## Young's modulus and bulk modulus for a set of crystals that contain antimony

The following 10 crystals that contain antimony were calculated with SevenNet-0, using SevenNet. For each crystal the table shows the Young's modulus and bulk modulus.

| crystal | structure | Young's modulus (GPa) | bulk modulus (GPa) |
|---|---|---|---|
| Nb6AlSb | F4_132 | 168 | 181.4 |
| AlGa3Sb2P2 | Pmm2 | 55 | 56.2 |
| K2NbSbO6 | P4/mmm | 262 | 158.2 |
| AlGaSbP | P3m1 | 58 | 60.6 |
| Ba4Sb3 | I-43d | 26 | 23.6 |
| HgSbTe2 | P-6m2 | 15 | 31.4 |
| Al2In4SbAs4P | P1 | 53 | 49.5 |
| Al2GaBSb3N | Amm2 | 44 | 53.9 |
| InB3Sb2P2 | R3m | 75 | 86.8 |
| Al5InSbAs4P | Cm | 70 | 62.7 |

Crystals with a higher bulk modulus mostly have a higher Young's modulus as well, though this is a tendency and not a strict rule. Compare Nb6AlSb with K2NbSbO6. Although Nb6AlSb has the higher bulk modulus (181.4 GPa versus 158.2 GPa), its Young's modulus of 168 GPa is lower than the 262 GPa of K2NbSbO6. Nb6AlSb has the highest bulk modulus in the table (181.4 GPa), and Ba4Sb3 the lowest (23.6 GPa). Calculations of this kind do not tell us whether all of these crystals can actually be made, and some of them exist only on paper.